Computed density of states near the Fermi level and mean nearest-neighbour distance for films that contain strontium

Listed here are the density of states near the Fermi level and mean nearest-neighbour distance of 15 films that contain strontium. Each value was computed with PBEsol in the unnamed plane-wave code.

\begin{tabular}{lrrrr}
\hline
crystal & crystal structure & film & DOS within 0.2 eV of the Fermi level (states/eV per atom) & mean nearest-neighbour distance (Å) \\
\hline
Sr3MnN3(0001) & P6\_3/m & 10.4 Å & 0.43 & 2.0840 \\
SrAlGe(11-20) & – & 11 Å, Al at the surface & 0.45 & 2.7610 \\
Sr5Zn2Al3Ge5(11-20) & – & 11 Å, Zn at the surface & 0.45 & 2.6954 \\
Sr3Zn3Ag4Au11(100) & – & 11 Å, Ag at the surface & 0.38 & 2.7728 \\
SrAg2(110) & Imma & 6.0 Å & 0.41 & 2.8873 \\
BaSrRh4Ge4(010) & C2/m & 8.4 Å & 0.54 & 2.5539 \\
BaSrCa8(110) & P4/m & 12.4 Å & 1.34 & 3.8247 \\
Sr5Al3Cu2Ge5(11-20) & – & 11 Å, Cu at the surface & 0.34 & 2.6503 \\
SrCu2N2(110) & P2/m & 12.5 Å & 0.72 & 1.9782 \\
SrLa(11-20) & WC type & 5.8 Å & 1.15 & 3.4257 \\
SrZn2Ag(110) & P4/mmm & 7.3 Å & 0.57 & 2.7943 \\
Sr2Cu3O5(100) & Cmmm & 5.8 Å & 0.40 & 1.9918 \\
SrNiO2(001) & Cmcm & 3.7 Å & 0.75 & 1.9642 \\
SrPdP(11-20) & P6\_3/mmc & 10.2 Å & 0.70 & 2.5865 \\
Sr2N(11-20) & R-3m & 5.7 Å & 0.62 & 2.3656 \\
\hline
\end{tabular}

In this table, the density of states near the Fermi level does not clearly track the mean nearest-neighbour distance. The table can be split by whether the crystals contain aluminium. The 3 that do have a mean density of states near the Fermi level of 0.41 states/eV per atom. The others have a mean of 0.67 states/eV per atom.